## Computed longitudinal speed of sound, lattice thermal conductivity at 300 K, effective electron mass and refractive index for crystals of space group P-43m that contain selenium

The longitudinal speed of sound, lattice thermal conductivity at 300 K, effective electron mass and refractive index of 9 crystals of space group P-43m that contain selenium fill the table below. None of these numbers is measured. VASP 6.6.1 computes them all with PBEsol.

```
crystal   longitudinal speed of sound (km/s)  lattice thermal conductivity at 300 K (W/(m K))  electron mass (mₑ)  long-wavelength refractive index
NbCu3Se4                                 3.6                                                6               1.045                               2.8
Be4Te3Se                                 4.9                                               49               0.369                               2.7
Be4TeSe3                                 5.5                                               55               0.310                               2.6
Zn4SeS3                                  5.1                                               21               0.152                               2.5
Mg3HgSe4                                 3.9                                                3               0.133                               2.5
MgBe3Se4                                 5.4                                               27               0.408                               2.4
Mg3ZnSe4                                 4.5                                               12               0.163                               2.3
Mg3BeSe4                                 4.8                                               16               0.189                               2.3
NaLi7Se4                                 4.7                                                4               0.394                               2.1
```

The largest effective electron mass belongs to NbCu3Se4 (1.045 mₑ) and the smallest to Mg3HgSe4 (0.133 mₑ). We find no obvious pattern linking the effective electron mass to the refractive index across the table.